The data cover 12 crystals that contain sodium. Their band gap and formation energy were computed in SIESTA at the WC level. No calculation was needed for the mean atomic mass. The formula determines it. Measured band gaps are usually larger than those calculated with WC.

| crystal | band gap (eV) | formation energy (eV/atom) | mean atomic mass (u) |
|---|---|---|---|
| Na7Pt4Sb (R3) | 0.0 | 0.0621 | 88.6 |
| Na2Li (P-3m1) | 0.0 | 0.0389 | 17.6 |
| NaCuAs (P6_3/mmc) | 0.0 | -0.1389 | 53.8 |
| NaHg2Bi (Heusler) | 0.0 | -0.2108 | 158.3 |
| KNaGeAs2 (Ima2) | 0.6 | -0.3502 | 56.9 |
| Na3InSe2 (Pmmm) | 0.0 | -0.6275 | 57.0 |
| Na2O (Pn-3m) | 0.7 | -1.0690 | 20.7 |
| KNaO (half-Heusler) | 1.8 | -1.1898 | 26.0 |
| KNa3O2 (Pn-3m) | 1.5 | -1.2065 | 23.3 |
| Na2InCl3 (P-3m1) | 2.8 | -1.6017 | 44.5 |
| KNaGa2O4 (P1) | 2.9 | -1.9465 | 33.2 |
| KNaCl2 (P4/mmm) | 4.8 | -2.1272 | 33.2 |

As a rule, a larger band gap comes with a lower formation energy. The trend is clear but not strict. Against the trend, the formation energy of KNaGeAs2 is higher than that of Na3InSe2, at -0.3502 eV/atom against -0.6275 eV/atom. This holds although the band gap of KNaGeAs2 is larger, at 0.6 eV against 0.0 eV.